Table of mean nearest-neighbour distance and work function for films with (010) faces

This entry collects 14 films with (010) faces. For each one I list the mean nearest-neighbour distance and work function, calculated in GPAW at the PBEsol level.

```
crystal,crystal structure,film,mean nearest-neighbour distance (Å),work function (eV)
In2SnPb3(010),–,"10 Å, Sn at the surface",3.15,3.859
AlIn2Sn3(010),–,"10 Å, Al at the surface",2.94,4.077
AlCu(010),P2_1/m,5.4 Å,2.42,4.159
VWSi4(010),Cmmm,11.7 Å,2.52,4.368
NiPdGe2(010),P2_1/m,5.2 Å,2.34,4.507
NbMn(010),Cmmm,11.1 Å,2.53,4.529
InS(010),Pnnm,5.3 Å,2.63,4.548
In3SbP2(010),Imm2,6.5 Å,2.58,4.631
NiGe(010),Pnma,6.9 Å,2.32,4.675
Ga3SbAs2(010),Imm2,6.2 Å,2.50,4.734
TiTaAl2C4(010),C2/m,6.2 Å,2.07,4.869
MoSi2C3(010),Imm2,9.6 Å,1.84,5.240
Ta2S5(010),Pmmn,14.6 Å,2.27,5.366
Hf3Sn3S2O10(010),–,"10 Å, S at the surface",2.09,5.368
```

- Where the work function is larger, the mean nearest-neighbour distance is usually smaller. The rule is not strict.
- One exception is InS(010): its work function is larger than that of AlCu(010) (4.548 eV against 4.159 eV), yet its mean nearest-neighbour distance is larger (2.63 Å against 2.42 Å).
- The same kind of break shows up for In3SbP2(010) and NiPdGe2(010). With 4.631 eV, In3SbP2(010) has a larger work function than NiPdGe2(010) with 4.507 eV, but In3SbP2(010) ends up with the larger mean nearest-neighbour distance, 2.58 Å versus 2.34 Å.
- The mean nearest-neighbour distance runs from 1.84 Å for MoSi2C3(010) up to 3.15 Å for In2SnPb3(010).